# Calculated mean nearest-neighbour distance, ionisation energy and electron affinity of films that contain antimony

This table contains 14 films that contain antimony and their mean nearest-neighbour distance, ionisation energy and electron affinity, each calculated with PBEsol in VASP.

```json
[
  {"crystal": "K3Sb(0001)", "crystal structure": "P6_3/mmc", "film": "5.3 Å", "mean nearest-neighbour distance (Å)": 3.5295, "ionisation energy (eV)": 2.3, "electron affinity (eV)": 1.76},
  {"crystal": "LaZnSbO(100)", "crystal structure": "–", "film": "8 Å, Sb at the surface", "mean nearest-neighbour distance (Å)": 2.4440, "ionisation energy (eV)": 3.0, "electron affinity (eV)": 2.49},
  {"crystal": "YbMg2Sb2(0001)", "crystal structure": "P-3m1", "film": "22.2 Å", "mean nearest-neighbour distance (Å)": 2.8848, "ionisation energy (eV)": 3.8, "electron affinity (eV)": 2.90},
  {"crystal": "CaMg2Sb2(0001)", "crystal structure": "P-3m1", "film": "7.5 Å", "mean nearest-neighbour distance (Å)": 2.8559, "ionisation energy (eV)": 4.0, "electron affinity (eV)": 2.59},
  {"crystal": "CaZn2Sb2(11-20)", "crystal structure": "P-3m1", "film": "6.6 Å", "mean nearest-neighbour distance (Å)": 2.7405, "ionisation energy (eV)": 4.0, "electron affinity (eV)": 3.65},
  {"crystal": "Al2GaInSb4(010)", "crystal structure": "Cm", "film": "8.8 Å", "mean nearest-neighbour distance (Å)": 2.6740, "ionisation energy (eV)": 4.7, "electron affinity (eV)": 4.09},
  {"crystal": "BSb(110)", "crystal structure": "zinc blende", "film": "7.4 Å", "mean nearest-neighbour distance (Å)": 2.2268, "ionisation energy (eV)": 4.8, "electron affinity (eV)": 4.66},
  {"crystal": "Ga3SbAs2(100)", "crystal structure": "Imm2", "film": "8.2 Å", "mean nearest-neighbour distance (Å)": 2.4730, "ionisation energy (eV)": 4.8, "electron affinity (eV)": 4.03},
  {"crystal": "KSbS2(001)", "crystal structure": "C2/c", "film": "5.8 Å", "mean nearest-neighbour distance (Å)": 2.5942, "ionisation energy (eV)": 4.9, "electron affinity (eV)": 3.58},
  {"crystal": "AlSb(11-20)", "crystal structure": "wurtzite", "film": "6.5 Å", "mean nearest-neighbour distance (Å)": 2.6530, "ionisation energy (eV)": 5.1, "electron affinity (eV)": 4.58},
  {"crystal": "Al4InSb5(11-20)", "crystal structure": "R3m", "film": "4.4 Å", "mean nearest-neighbour distance (Å)": 2.6432, "ionisation energy (eV)": 5.1, "electron affinity (eV)": 3.78},
  {"crystal": "Ga2SbAs(10-10)", "crystal structure": "–", "film": "8 Å, As at the surface", "mean nearest-neighbour distance (Å)": 2.4879, "ionisation energy (eV)": 5.1, "electron affinity (eV)": 4.45},
  {"crystal": "Al3SbPN(010)", "crystal structure": "Cm", "film": "3.6 Å", "mean nearest-neighbour distance (Å)": 2.0326, "ionisation energy (eV)": 5.6, "electron affinity (eV)": 3.90},
  {"crystal": "CaSb2O6(11-20)", "crystal structure": "P-31m", "film": "5.3 Å", "mean nearest-neighbour distance (Å)": 1.9646, "ionisation energy (eV)": 7.3, "electron affinity (eV)": 5.46}
]
```

As a rule, though with exceptions, the crystals with a higher ionisation energy also have a larger electron affinity. The tendency does not hold for Al3SbPN(010) and BSb(110). The ionisation energy of Al3SbPN(010) is higher, 5.6 eV against 4.8 eV, but its electron affinity, 3.90 eV, is smaller than that of BSb(110), 4.66 eV. The electron affinity ranges from 1.76 eV for K3Sb(0001) to 5.46 eV for CaSb2O6(11-20).